Using LAMMPS, I obtained the mean nearest-neighbour distance, maximum zone-centre phonon frequency without LO shift, minimum optical phonon frequency and density of 8 crystals of two elements at the Vashishta level. These calculated values are listed in the table.

```
crystal,structure,mean nearest-neighbour distance (Å),"max. phonon at Γ, no LO shift (cm⁻¹)",min. optical phonon at Γ (cm⁻¹),density (g/cm³)
SiC,wurtzite,1.8762,1009.4,262.88,3.27
SiC,P6_3mc,1.8823,1047.1,185.05,3.23
SiC,P3m1,1.8843,1028.8,152.23,3.23
InP,wurtzite,2.5533,358.4,78.58,4.68
SiO2,P6_422,1.5949,591.5,-100.69,2.50
SiO2,P6_222,1.5949,591.9,-101.02,2.50
SiO2,Fd-3m,1.6137,559.2,-148.96,1.93
SiO2,P6_3/mmc,1.6092,569.7,-155.97,1.94
```

I observe a general tendency for the mean nearest-neighbour distance to be larger in crystals whose density is higher, with some exceptions. An exception is SiO2 (P6_422): its density of 2.50 g/cm³ is higher than that of SiO2 (Fd-3m) (1.93 g/cm³), but its mean nearest-neighbour distance is smaller, 1.5949 Å compared with 1.6137 Å. In the phonon table, I list imaginary frequencies as negative numbers. Any negative entry therefore indicates that the structure is not stable in this form.